**Calculated minimum direct gap and volume per atom of crystals of space group R3m**

This section reports calculated minimum direct gap and volume per atom for 13 crystals of space group R3m. All values were obtained with PBE+rVV10L as implemented in VASP.

```
crystal	minimum direct gap (eV)	volume per atom (Å³)
WS2	1.87	18.333
GaAlP2	1.76	20.674
SrTiO3	2.43	12.201
GaAlAs2	0.71	23.402
MoSe2	1.49	20.845
Ge4SnSeS4	0.30	21.558
Al2Ga3As5	0.63	23.406
GaAlN2	2.53	11.121
MoTeS	1.33	21.419
MoSeS	1.61	19.380
MoS2	1.73	18.160
SnBiSbTe4	0.23	33.341
InBSbP	0.55	22.068
```

Of the crystals in the table, GaAlN2 has the largest minimum direct gap at 2.53 eV, and SnBiSbTe4 the smallest at 0.23 eV. Across the table, the minimum direct gap tends to decrease as the volume per atom increases, though not in every case. One departure from the trend concerns GaAlAs2 and Ge4SnSeS4. With a volume per atom of 23.402 Å³, GaAlAs2 lies above Ge4SnSeS4 at 21.558 Å³, but its minimum direct gap, 0.71 eV, is larger than that of Ge4SnSeS4, 0.30 eV. The minimum direct gap decreases monotonically in the series GaAlN2 2.53 eV, GaAlP2 1.76 eV, GaAlAs2 0.71 eV, where only one element varies, down a group of the periodic table. Although the volume per atom is almost identical for Ge4SnSeS4 (21.558 Å³) and MoTeS (21.419 Å³), the minimum direct gap is 0.30 eV for the former and 1.33 eV for the latter.